The density, volume per atom and formation energy shown here for 7 crystals of four elements were not measured but calculated, with SevenNet-l3i5 as implemented in SevenNet 0.13.0. Values of the mean atomic mass were taken from the chemical formula and did not come from the calculations.

| crystal | mean atomic mass (u) | density (g/cm³) | volume per atom (Å³) | formation energy (eV/atom) |
|---|---|---|---|---|
| TiTaWMo (Cmm2) | 127.2 | 12.8 | 16.5 | -0.098 |
| MgHgAsBr (P3m1) | 94.9 | 5.0 | 31.7 | -0.475 |
| KHf2BiO6 (Amm2) | 70.1 | 8.1 | 14.4 | -2.702 |
| InAg2AsO4 (I-42m) | 58.7 | 5.7 | 17.0 | -0.721 |
| VCo2NiSi2 (P2_1/m) | 47.3 | 6.8 | 11.5 | -0.560 |
| Sr3HfTi2O9 (P4/mmm) | 45.4 | 5.8 | 13.0 | -3.204 |
| K2TaNbO6 (Pmm2) | 44.8 | 5.6 | 13.4 | -2.555 |

Of the crystals in the table, MgHgAsBr had the largest volume per atom, at 31.7 Å³, and VCo2NiSi2 the smallest, at 11.5 Å³. A tendency was apparent for the volume per atom to be larger in crystals whose mean atomic mass was higher. A comparison of VCo2NiSi2 and K2TaNbO6 gave a contrary result: VCo2NiSi2 had a higher mean atomic mass (47.3 u, against 44.8 u for K2TaNbO6), but its volume per atom was smaller (11.5 Å³, against 13.4 Å³).

The calculations themselves did not show that all the crystals were attainable, and some were known only as theoretical structures.